Table of surface energy, density of states near the Fermi level and band gap for films with (111) faces

For 14 films with (111) faces I computed the surface energy, density of states near the Fermi level and band gap with r2SCAN. The calculations were carried out in VASP 6.6.1, and the table summarizes the results.

```
crystal     crystal structure    film  surface energy (J/m²)  DOS within 0.2 eV of the Fermi level (states/eV per atom)  band gap (eV)
AcH2(111)            fluorite  16.9 Å                    0.6                                                      0.228            0.0
Au(111)                   fcc   9.5 Å                    0.9                                                      0.295            0.0
YGa3(111)          Cu3Au type  12.2 Å                    0.9                                                      0.333            0.0
Al2Cu(111)       antifluorite  13.2 Å                    1.4                                                      0.386            0.0
AgAu3(111)         Cu3Au type   7.0 Å                    0.9                                                      0.464            0.0
CdPt3(111)         Cu3Au type   9.2 Å                    1.3                                                      0.990            0.0
HgPt3(111)         Cu3Au type   6.9 Å                    1.2                                                      1.030            0.0
Ni(111)                   fcc  10.2 Å                    2.1                                                      1.030            0.0
Ni3Ge(111)         Cu3Au type  10.2 Å                    1.8                                                      1.061            0.0
Pt3O4(111)              Pm-3n   4.8 Å                    1.8                                                      1.203            0.0
Ru(111)                   fcc   8.7 Å                    2.6                                                      1.552            0.0
Rh(111)                   fcc   6.6 Å                    2.2                                                      1.590            0.0
V(111)                    bcc  16.2 Å                    3.0                                                      1.601            0.0
Pd(111)                   fcc  17.9 Å                    1.5                                                      2.175            0.0
```

Crystals with a higher density of states near the Fermi level tend to have a higher surface energy as well, although the trend is not strict. The trend breaks down for Pd(111) relative to Ni(111). Its density of states near the Fermi level is higher, at 2.175 states/eV per atom against 1.030 states/eV per atom, but its surface energy is lower, at 1.5 J/m² against 2.1 J/m².